Calculated mean nearest-neighbour distance and bulk modulus of crystals of space group P4/mmm

Listed here are 7 crystals of space group P4/mmm with their mean nearest-neighbour distance and bulk modulus. The values come from calculations with PBEsol, run in VASP 6.6.1.

| crystal | mean nearest-neighbour distance (Å) | bulk modulus (GPa) |
|---|---|---|
| LiAlO2 | 1.855 | 199 |
| ZrWC2 | 2.226 | 309 |
| MgCdO2 | 2.262 | 151 |
| LaSc2S4Br | 2.559 | 57 |
| Rb4KNaAu2O2 | 2.769 | 20 |
| Li2MgAg | 2.858 | 36 |
| CaYSbS | 2.954 | 60 |

Crystals with a higher bulk modulus tend to have a smaller mean nearest-neighbour distance. CaYSbS runs against this tendency: its bulk modulus of 60 GPa is higher than that of Rb4KNaAu2O2 (20 GPa), yet its mean nearest-neighbour distance, 2.954 Å, is larger than the 2.769 Å of Rb4KNaAu2O2.